The volume per atom, formation energy and density of crystals that contain potassium from calculation

This table covers 9 crystals that contain potassium. For each of them it gives the volume per atom, formation energy and density. The values come from PET-OMat-S+D3(BJ) calculations run in UPET.

```
crystal   structure  volume per atom (Å³)  formation energy (eV/atom)  density (g/cm³)
KH2N       P4_2/ncm                12.435                     −0.4670              1.8
CsKMnH6       F-43m                17.458                     −0.1343              2.5
K2VAgSe4       Fddd                27.433                     −0.8159              4.2
K2NiCl4      P4/mmm                27.803                     −1.6135              2.4
K3LiGe4        Pnma                28.378                     −0.2701              3.0
K3BrCl2        Immm                32.323                     −2.1481              2.3
CsKMgSe2      P-4m2                33.489                     −0.8542              3.5
RbKIBr       P4/mmm                42.433                     −1.8588              3.2
KBaI3          Pnma                47.524                     −1.9270              3.9
```

Sorted by formation energy, the table starts with K3BrCl2 at −2.1481 eV/atom. It ends with CsKMnH6 at −0.1343 eV/atom. Crystals with a higher formation energy mostly have a smaller volume per atom. K3LiGe4 and K2VAgSe4 go against this tendency. K3LiGe4 has the higher formation energy, −0.2701 eV/atom against −0.8159 eV/atom. Yet its volume per atom is larger, 28.378 Å³ against 27.433 Å³.